## Crystals that contain arsenic: computed density, volume per atom and formation energy

The table lists the density, volume per atom and formation energy of 7 crystals that contain arsenic, which we calculate with PBE+D3 in CP2K.

| crystal | structure | density (g/cm³) | volume per atom (Å³) | formation energy (eV/atom) |
|---|---|---|---|---|
| In4As3P | R3m | 5.2 | 28.4 | −0.249 |
| Al4As3P | R3m | 3.4 | 22.5 | −0.539 |
| Al2Ga2Sb2AsP | Pm | 4.4 | 25.7 | −0.269 |
| Ga3AsP2 | P3m1 | 4.4 | 21.5 | −0.437 |
| Al5Ga2As5P2 | R3m | 3.8 | 22.5 | −0.503 |
| In6Sb5As | Cm | 5.5 | 34.7 | −0.143 |
| CdSiAs2 | I-42d | 5.0 | 24.1 | −0.148 |

The volume per atom spans from 21.5 Å³ for Ga3AsP2 to 34.7 Å³ for In6Sb5As. Sorting by density, we find that the volume per atom mostly rises along with it.

A comparison of Ga3AsP2 and Al4As3P runs against this tendency. Ga3AsP2 has the higher density of the two (4.4 g/cm³ against 3.4 g/cm³), while its volume per atom (21.5 Å³) is smaller than that of Al4As3P (22.5 Å³). To obtain the density in g/cm³, the protocol divides the mean atomic mass in u by the volume per atom in Å³ and multiplies by 1.6605. Grouping the 3 crystals that contain gallium gives a mean volume per atom of 23.2 Å³. Outside this group the mean is 27.4 Å³.